The following table gives the maximum shift of a host atom and defect formation energy of 12 point defects in crystals that contain silicon. The values are results of LDA calculations carried out in CP2K 2026.2.

```
crystal   crystal structure                                                                                                 defect  max. shift of a host atom (Å)  defect formation energy (eV)
SiGe                    R3m  Ge-on-Si antisite (next to 1 Ge and 3 Si), +2.4% biaxial strain in the (0001) plane, cell of 32 atoms                           0.04                        −0.144
Mg4SiGe              P4/mmm                                                                    Ge-on-Si antisite, cell of 24 atoms                           0.00                        −0.492
TiSi2O6                C222                                                             O vacancy (next to 2 Si), cell of 35 atoms                           0.40                         5.651
MoSiC2               P6_3mc                                                                       C interstitial, cell of 33 atoms                           0.68                         2.438
TiSiO4                F-43m                                                                    Si-on-Ti antisite, cell of 24 atoms                           0.15                         1.263
Si14GeSn                 Cm                                                           Si vacancy (site 10 of 10), cell of 31 atoms                           1.05                         2.072
SiGeSn                 P3m1                                                            Sn vacancy (next to 4 Ge), cell of 23 atoms                           0.65                         2.440
SiSe2                  Ibam                                                                           Se vacancy, cell of 47 atoms                           0.36                         1.542
SiGe5N8                 I-4                                                      Si-on-Ge antisite (site 1 of 2), cell of 28 atoms                           0.08                        −2.281
ZrTiSi4                Amm2                                                                    Zr-on-Ti antisite, cell of 30 atoms                           0.07                        −0.123
Si2GeSn                Pmm2                                                                      Sn interstitial, cell of 33 atoms                           2.31                         3.641
Si3Sn                 P-6m2                                                   Si vacancy (next to 1 Si and 3 Sn), cell of 31 atoms                           0.48                         1.312
```

The maximum shift of a host atom and the defect formation energy broadly go together: crystals whose maximum shift of a host atom is larger mostly have a higher defect formation energy. The Si vacancy in Si14GeSn and the O vacancy in TiSi2O6 do not fit the pattern. With 1.05 Å, the Si vacancy in Si14GeSn has a larger maximum shift of a host atom than the O vacancy in TiSi2O6 with 0.40 Å, yet the defect formation energy of the Si vacancy in Si14GeSn (2.072 eV) is lower than that of the O vacancy in TiSi2O6 (5.651 eV). The 4 crystals that contain tin have a mean maximum shift of a host atom of 1.12 Å, the remainder one of 0.22 Å. The defects considered carry no charge. Their energies are stated for atoms exchanged with the pure elements.